This table holds calculated maximum atomic spin moment and band gap on the k-point mesh for 13 crystals of four elements. The method is r2SCAN, the program VASP 6.6.1. Before these calculations, all structures had been relaxed with PBE+U. Gaps under 0.1 eV are given as zero. Mean atomic masses are taken from the formulas, not from the calculations.

| crystal | structure | mean atomic mass (u) | max. spin moment of an atom (μB) | gap on the k-point mesh (eV) |
|---|---|---|---|---|
| CaMn3Si4O12 | Im-3 | 25.46 | 4.56 | 3.1 |
| Na3Fe2BiO6 | C2/m | 40.47 | 4.07 | 1.6 |
| TlFePO4 | C2/c | 50.74 | 3.65 | 1.2 |
| RbGaFeF6 | Imma | 36.11 | 3.70 | 1.2 |
| RbKVF5 | C2/m | 33.81 | 1.85 | 1.2 |
| Tl2NiAsO4 | P2_1 | 75.80 | 1.02 | 1.1 |
| MnFeP2O8 | Pmc2_1 | 25.06 | 4.17 | 1.0 |
| CrFeAgF6 | P4_2nm | 36.63 | 3.71 | 0.6 |
| NaCrAgF6 | P321 | 32.98 | 2.72 | 0.3 |
| Ta2Zn2Cr2O9 | C2 | 49.38 | 3.67 | 0.3 |
| Rb2NiSn2O6 | C222_1 | 51.19 | 1.64 | 0.3 |
| V2CuAgO4 | Cm | 42.16 | 1.87 | 0.0 |
| Li3Fe4NiO8 | C2/m | 26.93 | 4.04 | 0.0 |

At 4.56 μB, the maximum atomic spin moment of CaMn3Si4O12 is the largest in the table. At 1.02 μB, that of Tl2NiAsO4 is the smallest. Mean atomic mass and maximum atomic spin moment tend to move in opposite directions, a higher mean atomic mass mostly paired with a smaller maximum atomic spin moment.

Na3Fe2BiO6 and NaCrAgF6 run against this: Na3Fe2BiO6 has the higher mean atomic mass (40.47 u against 32.98 u), yet its maximum atomic spin moment is larger (4.07 μB against 2.72 μB). The tendency also fails for Ta2Zn2Cr2O9 and RbKVF5: with 49.38 u against 33.81 u, Ta2Zn2Cr2O9 has a higher mean atomic mass, while its maximum atomic spin moment of 3.67 μB is larger than RbKVF5's 1.85 μB.